Comparing mean nearest-neighbour distance, band gap and density across crystals of space group P-4m2

Below are 10 crystals of space group P-4m2. Their mean nearest-neighbour distance, band gap and density come from calculations with SCAN+rVV10, run in VASP 6.6.1. The mean atomic mass follows from the formula alone. No calculation of the crystal is needed for it.

<table>
<tr><th>crystal</th><th>mean nearest-neighbour distance (Å)</th><th>band gap (eV)</th><th>density (g/cm³)</th><th>mean atomic mass (u)</th></tr>
<tr><td>GaBN2</td><td>1.70</td><td>3.57</td><td>5.4</td><td>27.14</td></tr>
<tr><td>Al5GaP6</td><td>2.36</td><td>1.85</td><td>2.7</td><td>32.54</td></tr>
<tr><td>Al3AsP2</td><td>2.38</td><td>1.60</td><td>2.9</td><td>36.30</td></tr>
<tr><td>Li4AlGaRh2</td><td>2.54</td><td>0.00</td><td>5.3</td><td>41.29</td></tr>
<tr><td>Al3CuAs2S2</td><td>2.35</td><td>1.58</td><td>3.7</td><td>44.81</td></tr>
<tr><td>Al3CuAs2Te2</td><td>2.49</td><td>0.98</td><td>4.6</td><td>68.69</td></tr>
<tr><td>Al5GaSb6</td><td>2.66</td><td>1.12</td><td>4.4</td><td>77.93</td></tr>
<tr><td>Zn3CdSe4</td><td>2.47</td><td>1.47</td><td>5.4</td><td>78.05</td></tr>
<tr><td>Zn3HgSe4</td><td>2.47</td><td>0.87</td><td>6.2</td><td>89.08</td></tr>
<tr><td>Cd2TeS</td><td>2.63</td><td>0.78</td><td>5.4</td><td>96.12</td></tr>
</table>

Most crystals with a larger band gap have a smaller mean nearest-neighbour distance. This is a tendency, not a strict rule. Not every pair fits. Compare Al5GaSb6 (band gap 1.12 eV, mean nearest-neighbour distance 2.66 Å) with Li4AlGaRh2 (band gap 0.00 eV, mean nearest-neighbour distance 2.54 Å). The band gap is larger for Al5GaSb6, and yet the mean nearest-neighbour distance is larger.